MACE 0.3.16 was used with MACE-MPA-0 to calculate the shear modulus and maximum zone-centre phonon frequency without LO shift of the 11 crystals of the CdI2 type tabulated below.

```
crystal  shear modulus (GPa)  max. phonon at Γ, no LO shift (cm⁻¹)
CoCu2                  66.21                                 213.7
Ta2Ag                  36.46                                 132.2
MnFe2                  78.39                                 228.3
Al2Co                  47.97                                 300.1
SrSi2                  35.89                                 361.2
CoNi2                 102.51                                 246.1
Ni2Rh                 103.88                                 261.1
Ni2Pd                  78.94                                 257.5
Co2Cu                  87.34                                 246.5
NbMo2                  93.05                                 231.3
Co2Ni                 105.40                                 236.9
```

The shear modulus of a crystal here gives little indication of its maximum zone-centre phonon frequency without LO shift. Although their shear modulus is almost identical, 36.46 GPa for Ta2Ag and 35.89 GPa for SrSi2, the two differ markedly in maximum zone-centre phonon frequency without LO shift: 132.2 cm⁻¹ against 361.2 cm⁻¹.

At 105.40 GPa, the shear modulus of Co2Ni is the highest in the table, whereas that of SrSi2, at 35.89 GPa, is the lowest. The mean shear modulus is 97.68 GPa for the 4 crystals that contain nickel and 63.62 GPa for those that do not.